Using VASP 6.6.1 with PBEsol, we computed the work function and surface energy of 10 films that contain titanium. The table summarizes the results.

| crystal | crystal structure | film | work function (eV) | surface energy (J/m²) |
|---|---|---|---|---|
| TiNi2Pt2Mo(010) | Cm | 4.1 Å | 4.6 | 2.63 |
| TiPtGe(110) | half-Heusler | 6.3 Å | 4.4 | 2.16 |
| ZrTiSi2(110) | Pmn2_1 | 9.7 Å | 4.2 | 2.09 |
| Ti3MoN2(010) | Imm2 | 4.1 Å | 3.3 | 2.05 |
| TiAlNi2(110) | Heusler | 6.2 Å | 4.3 | 2.02 |
| TiNbN2(10-10) | P-3m1 | 5.0 Å | 4.1 | 2.00 |
| Ti2SiGe(010) | P2_1/m | 9.1 Å | 4.0 | 1.89 |
| Ti2BC(100) | P2_1/m | 8.7 Å | 3.2 | 1.86 |
| ZrHfTi2N4(100) | I4/mmm | 8.8 Å | 2.4 | 1.54 |
| TiRuGe(001) | P4/nmm | 6.1 Å | 3.8 | 1.05 |

In this set, the work function is largest for TiNi2Pt2Mo(010) (4.6 eV) and smallest for ZrHfTi2N4(100) (2.4 eV). As the surface energy rises, the work function mostly rises too, though not in every case. Compare Ti3MoN2(010) and TiNbN2(10-10): Ti3MoN2(010) has the higher surface energy, 2.05 J/m² against 2.00 J/m², yet its work function of 3.3 eV is smaller than the 4.1 eV found for TiNbN2(10-10). A further case is Ti2BC(100) against TiRuGe(001). With 1.86 J/m², Ti2BC(100) has the higher surface energy (against 1.05 J/m²), but its work function is smaller, at 3.2 eV compared with 3.8 eV. Ti3MoN2(010) and TiAlNi2(110) have nearly the same surface energy (2.05 J/m² and 2.02 J/m²) but clearly different work functions (3.3 eV and 4.3 eV).